### Volume per atom, band gap, minimum optical phonon frequency and density of states near the Fermi level of crystals of three elements

Here are 8 crystals of three elements. The columns show volume per atom, band gap, minimum optical phonon frequency and density of states near the Fermi level. These are calculated values. The method is LDA, and the program is VASP.

| crystal | volume per atom (Å³) | band gap (eV) | min. optical phonon at Γ (cm⁻¹) | DOS within 0.2 eV of the Fermi level (states/eV per atom) |
|---|---|---|---|---|
| AlPbTe3 (P-31m) | 30.2 | 0.000 | -35.02 | 0.6 |
| Pt6SiGe2 (P-62m) | 14.7 | 0.000 | 53.95 | 0.2 |
| MnZn2Ni (P4/mmm) | 11.6 | 0.000 | 162.39 | 0.7 |
| Al2AsN (P4/mmm) | 13.3 | 0.000 | -324.23 | 0.2 |
| NiAgIr2 (P4/mmm) | 13.6 | 0.000 | 115.73 | 1.4 |
| LaPd2As2 (I4/mmm) | 18.7 | 0.000 | 34.80 | 0.3 |
| Ba2IrO4 (I4/mmm) | 14.6 | 0.000 | 98.81 | 0.5 |
| TiTaCo6 (P4/mmm) | 11.0 | 0.000 | 146.21 | 1.1 |

The density of states near the Fermi level and the minimum optical phonon frequency tend to rise together. A higher density of states near the Fermi level usually comes with a higher minimum optical phonon frequency. Some crystals may not follow. An exception is AlPbTe3 compared with Pt6SiGe2. Its density of states near the Fermi level is higher: 0.6 states/eV per atom versus 0.2 states/eV per atom. Its minimum optical phonon frequency is lower: -35.02 cm⁻¹ versus 53.95 cm⁻¹.

Keep in mind that LDA usually gives band gaps that are too small compared with measurement. LDA usually gives volumes slightly smaller than measured. So its densities come out slightly too high. The table lists frequencies as negative numbers in some rows. By convention, a negative value marks an imaginary frequency. So the structure is not stable in this form.